We calculated the densities of states near the Fermi level of 18 crystals that contain copper with PBE in GPAW 26.7.0. The table collects the results. The mean atomic mass follows from the formula and is not a calculated result.

<table>
<tr><th>crystal</th><th>structure</th><th>DOS within 0.2 eV of the Fermi level (states/eV per atom)</th><th>mean atomic mass (u)</th></tr>
<tr><td>CuPt3</td><td>P-6m2</td><td>1.15</td><td>162</td></tr>
<tr><td>Fe4Ni2Cu</td><td>R-3m</td><td>1.02</td><td>58</td></tr>
<tr><td>TiNbAl3Cu3</td><td>P-4m2</td><td>0.97</td><td>52</td></tr>
<tr><td>BaCu</td><td>CsCl type</td><td>0.97</td><td>100</td></tr>
<tr><td>MgCuS2</td><td>P-4m2</td><td>0.81</td><td>38</td></tr>
<tr><td>Cu2AgIr</td><td>P2/m</td><td>0.75</td><td>107</td></tr>
<tr><td>CuF2</td><td>P2_1/c</td><td>0.70</td><td>34</td></tr>
<tr><td>CoCuAg2</td><td>P-6m2</td><td>0.69</td><td>85</td></tr>
<tr><td>Y3ScCu4</td><td>Im-3m</td><td>0.67</td><td>71</td></tr>
<tr><td>ZrAlCuAg</td><td>P4mm</td><td>0.64</td><td>72</td></tr>
<tr><td>Al4CuRh</td><td>P4/mmm</td><td>0.47</td><td>46</td></tr>
<tr><td>CuAuSn2</td><td>Pmma</td><td>0.36</td><td>124</td></tr>
<tr><td>InCuSn</td><td>I4/mmm</td><td>0.35</td><td>99</td></tr>
<tr><td>Cu2AuPt</td><td>F-43m</td><td>0.35</td><td>130</td></tr>
<tr><td>Al2NiCu2Ag</td><td>P4mm</td><td>0.31</td><td>58</td></tr>
<tr><td>CuInS2</td><td>C2/m</td><td>0.29</td><td>61</td></tr>
<tr><td>Cu3Au3Sn2</td><td>P-6m2</td><td>0.28</td><td>127</td></tr>
<tr><td>Na2CuO2</td><td>Immm</td><td>0.14</td><td>28</td></tr>
</table>

In the table, the highest density of states near the Fermi level belongs to CuPt3 (1.15 states/eV per atom) and the lowest density of states near the Fermi level to Na2CuO2 (0.14 states/eV per atom). The data show no clear connection between the density of states near the Fermi level and the mean atomic mass. Calculations of this kind do not establish that each of these crystals can be prepared, and some are purely hypothetical.